For 16 films that contain yttrium we list here the density of states near the Fermi level, surface energy and band gap, which were obtained from calculations with PBEsol, carried out in VASP.

| crystal | crystal structure | film | DOS within 0.2 eV of the Fermi level (states/eV per atom) | surface energy (J/m²) | band gap (eV) |
|---|---|---|---|---|---|
| LaY2(11-20) | P-6m2 | 7.2 Å | 1.7 | 1.001 | 0.0 |
| LaY(11-20) | WC type | 7.2 Å | 1.7 | 0.951 | 0.0 |
| LuYMgAl(110) | F-43m | 5.1 Å | 1.4 | 1.235 | 0.0 |
| YHg(110) | CsCl type | 7.8 Å | 1.1 | 1.028 | 0.0 |
| Y2Sc2Si3(11-20) | P-6m2 | 7.1 Å | 0.9 | 1.155 | 0.0 |
| YMnSi(100) | P4/nmm | 9.7 Å | 0.8 | 1.822 | 0.0 |
| YAg(110) | CsCl type | 12.7 Å | 0.8 | 1.119 | 0.0 |
| Y2Al3SiSn(010) | Cm | 4.1 Å | 0.6 | 1.250 | 0.0 |
| YNi(001) | Pnma | 5.4 Å | 0.6 | 1.360 | 0.0 |
| Y2MgC2(11-20) | P-6m2 | 5.6 Å | 0.5 | 1.342 | 0.0 |
| YAuPb(110) | half-Heusler | 9.5 Å | 0.5 | 1.184 | 0.0 |
| YAlSi(100) | Cmcm | 6.0 Å | 0.5 | 1.443 | 0.0 |
| YCrO4(001) | I4_1/a | 8.4 Å | 0.4 | 0.710 | 0.0 |
| YSb(110) | rock salt | 13.0 Å | 0.3 | 1.166 | 0.0 |
| Y2BiO2(101) | I4/mmm | 7.4 Å | 0.2 | 1.008 | 0.0 |
| YSc4N5(110) | I4/mmm | 9.1 Å | 0.0 | 1.154 | 0.0 |

Of the crystals listed, YMnSi(100) has the highest surface energy, 1.822 J/m², and YCrO4(001) the lowest, at 0.710 J/m². The density of states near the Fermi level and the surface energy of these crystals do not appear to be related in any clear way. Averaged over the 4 crystals that contain silicon, the surface energy comes to 1.417 J/m², compared with 1.105 J/m² for the remainder.